**Computed mean nearest-neighbour distance and Poisson's ratio of crystals that contain boron**

The table below covers 9 crystals that contain boron. Its columns give the mean nearest-neighbour distance and Poisson's ratio. None of these values was measured. They come from PBEsol calculations in VASP. These results say nothing about whether each crystal can be made. Some of them exist only on paper.

```json
[
  {"crystal": "B4AsN3 (P-43m)", "mean nearest-neighbour distance (Å)": 1.687, "Poisson's ratio": 0.160},
  {"crystal": "Zn2AgBO4 (I-42m)", "mean nearest-neighbour distance (Å)": 1.717, "Poisson's ratio": 0.373},
  {"crystal": "AlB2PN2 (I-4m2)", "mean nearest-neighbour distance (Å)": 1.766, "Poisson's ratio": 0.195},
  {"crystal": "ZrNb2B6 (R-3m)", "mean nearest-neighbour distance (Å)": 2.010, "Poisson's ratio": 0.186},
  {"crystal": "AlB3AsP3 (P3m1)", "mean nearest-neighbour distance (Å)": 2.031, "Poisson's ratio": 0.208},
  {"crystal": "Pb3BPO3 (P6_3/mmc)", "mean nearest-neighbour distance (Å)": 2.033, "Poisson's ratio": 0.299},
  {"crystal": "YZrB4 (Pmmm)", "mean nearest-neighbour distance (Å)": 2.080, "Poisson's ratio": 0.135},
  {"crystal": "Y2HfB6 (R-3m)", "mean nearest-neighbour distance (Å)": 2.084, "Poisson's ratio": 0.137},
  {"crystal": "Ga2BAsP2 (I-4m2)", "mean nearest-neighbour distance (Å)": 2.219, "Poisson's ratio": 0.242}
]
```

Zn2AgBO4 has the highest Poisson's ratio in the table, at 0.373. YZrB4 has the lowest Poisson's ratio, at 0.135. There is no clear link between the Poisson's ratio and the mean nearest-neighbour distance here.